Electron affinity, ionisation energy and minimum direct gap calculated for films that contain tellurium

We report here the electron affinity, ionisation energy and minimum direct gap of 10 films that contain tellurium, as calculated at the WC level in SIESTA 5.4.2. The geometries were taken from earlier relaxations performed with r2SCAN.

```
crystal            crystal structure    film  electron affinity (eV)  ionisation energy (eV)  minimum direct gap (eV)
Cd6TeS5(100)                      C2  12.6 Å                    4.20                   5.576                      1.4
Ge2TeSe(010)                      Cm  12.1 Å                    4.11                   4.864                      1.0
Sn2Te5(010)                     C2/m  10.7 Å                    4.10                   4.531                      0.4
Ge2Sb2Te5(010)                    Cm  12.0 Å                    4.01                   4.551                      0.6
GeSn4Te4Se(11-20)                R3m   4.3 Å                    3.74                   4.690                      1.0
SnPb2Te2Se(11-20)              P-3m1   8.9 Å                    3.74                   4.507                      0.9
MgHgTe2(11-20)                   R3m   6.9 Å                    3.73                   5.287                      1.6
Sc2Ge2Te4Se(010)                  Cm   5.8 Å                    3.70                   5.042                      1.5
Zn5Te4Se(11-20)                  R3m   6.4 Å                    3.58                   5.378                      2.0
MgZn4Te5(11-20)                  R3m   4.3 Å                    3.20                   5.515                      2.3
```

Cd6TeS5(100) shows the highest ionisation energy (5.576 eV) and SnPb2Te2Se(11-20) the lowest (4.507 eV). A higher ionisation energy is, on the whole, accompanied by a larger minimum direct gap. This tendency is not without exceptions. Cd6TeS5(100) has a higher ionisation energy than MgHgTe2(11-20) (5.576 eV against 5.287 eV), yet its minimum direct gap is smaller (1.4 eV against 1.6 eV).